Below are 9 platinum-doped crystals, each with its change in volume per atom, distance to the site's neighbours and maximum gap near the Fermi level as calculated with r2SCAN+rVV10 in the unnamed code.

| crystal | crystal structure | defect | change in volume (%) | mean distance to neighbours (Å) | max. gap near the Fermi level (eV) |
|---|---|---|---|---|---|
| AlCuO2 | P6_3/mmc | Pt-doped, cell of 32 atoms | 0.59 | 1.9901 | 1.3 |
| Hf3N4 | I-43d | Pt-doped, cell of 28 atoms | 2.87 | 2.3432 | 0.8 |
| HfS2 | CdI2 type | Pt-doped, cell of 27 atoms | -1.28 | 2.4339 | 1.4 |
| Zr3Ni3Sb4 | I-43d | Pt-doped, cell of 40 atoms | 1.14 | 2.7418 | 0.5 |
| GaN | zinc blende | Pt-doped, cell of 54 atoms | 0.94 | 2.0955 | 0.7 |
| ZnO | wurtzite | Pt-doped, cell of 36 atoms | 1.01 | 2.1635 | 0.6 |
| HfSe2 | CdI2 type | Pt-doped, cell of 27 atoms | -0.88 | 2.5613 | 0.8 |
| SnS2 | CdI2 type | Pt-doped, cell of 27 atoms | -1.34 | 2.3991 | 1.9 |
| MoS2 | P6_3/mmc | Pt-doped, cell of 24 atoms | 1.83 | 2.4352 | 0.4 |

Crystals with a larger change in volume per atom mostly have a smaller maximum gap near the Fermi level. Pt-doped Hf3N4 and Pt-doped ZnO go against this. Pt-doped Hf3N4 has the larger change in volume per atom, 2.87 % to 1.01 %, while its maximum gap near the Fermi level of 0.8 eV is larger than the 0.6 eV of Pt-doped ZnO.